### Crystals that contain chlorine: band gaps

We calculated the band gaps for 19 crystals that contain chlorine with WC in FLEUR, and the results are listed below. Keep in mind that the structures were first relaxed with PBEsol, and only then were the values calculated with another method. The mean atomic mass is worked out from the formula, not from the calculations.

| crystal | structure | band gap (eV) | mean atomic mass (u) |
|---|---|---|---|
| Hg2AsCl | P3m1 | 0.0 | 127.9 |
| Au5Br2Cl3 | Immm | 0.0 | 125.1 |
| La3In4Cl | I4/mcm | 0.0 | 113.9 |
| BaBiClO2 | Cmcm | 3.2 | 82.8 |
| LaBi2ClO4 | P4/mmm | 1.2 | 82.0 |
| Cs2ClF | P4/mmm | 4.8 | 80.1 |
| Cs2RbCl3 | P-3m1 | 5.1 | 76.3 |
| Ba2BiSbCl2O4 | Amm2 | 3.0 | 74.0 |
| Cu2AuCl3 | P-3m1 | 0.0 | 71.7 |
| BaSbClO2 | Cmcm | 2.9 | 65.3 |
| LiTaNCl | P-6m2 | 0.0 | 59.3 |
| NiAgPCl | R3m | 0.0 | 58.2 |
| TaAlP2Cl2 | P2/m | 0.0 | 56.8 |
| Na2PtCl6 | Fm-3m | 1.6 | 50.4 |
| K2SnCl6 | P4/mnc | 2.7 | 45.5 |
| NbAlP2Cl2 | P2/m | 0.0 | 42.1 |
| RbK5Cl6 | C2/m | 5.2 | 41.1 |
| TiCl2 | fluorite | 0.9 | 39.6 |
| Li2BrCl | P4/mmm | 5.5 | 32.3 |

If you compare the mean atomic mass with the band gap, no clear pattern shows up in this table.

A word of caution: whether all of these crystals can be made is not something these calculations can show. Some of them are only on paper.